Listed here are 12 crystals of space group P6_3/m together with their mean nearest-neighbour distance, density, formation energy and band gap. The values come from LDA calculations run in CP2K. LDA tends to underestimate volumes slightly, and the densities are correspondingly slightly high.

| crystal | mean nearest-neighbour distance (Å) | density (g/cm³) | formation energy (eV/atom) | band gap (eV) |
|---|---|---|---|---|
| Si3N4 | 1.72 | 3.25 | −1.4926 | 4.121 |
| YH3O3 | 1.18 | 4.13 | −2.3000 | 3.965 |
| LaH3O3 | 1.20 | 4.71 | −2.2315 | 3.792 |
| Ge3Sb2O9 | 1.76 | 5.09 | −1.7119 | 3.095 |
| Ge3N4 | 1.81 | 5.46 | −0.4713 | 2.758 |
| Sn3N4 | 2.00 | 6.16 | −0.0054 | 0.625 |
| Mn3TlTe3 | 2.62 | 8.27 | −0.1047 | 0.000 |
| TlNi3Te3 | 2.63 | 8.79 | −0.1118 | 0.000 |
| Cr3TlTe3 | 2.65 | 7.99 | −0.1669 | 0.000 |
| Si3Sb4 | 2.60 | 4.38 | 0.4356 | 0.000 |
| TlFe3Te3 | 2.66 | 8.36 | −0.0906 | 0.000 |
| Sn3P4 | 2.49 | 4.09 | 0.2946 | 0.000 |

- Crystals with a higher density tend to have a larger mean nearest-neighbour distance as well.
- Compare LaH3O3 with Sn3P4: the density is 4.71 g/cm³ for LaH3O3 and 4.09 g/cm³ for Sn3P4, so LaH3O3 has the higher density. Its mean nearest-neighbour distance, however, is smaller, 1.20 Å against 2.49 Å.
- Replacing one element by the next in its group raises the density every time in this series: Si3N4 3.25 g/cm³, Ge3N4 5.46 g/cm³, Sn3N4 6.16 g/cm³.
- Among these crystals, TlNi3Te3 has the highest density (8.79 g/cm³) and Si3N4 the lowest (3.25 g/cm³).
- Of the crystals listed, 4 contain tellurium. Their mean density is 8.35 g/cm³, compared with 4.66 g/cm³ for the others.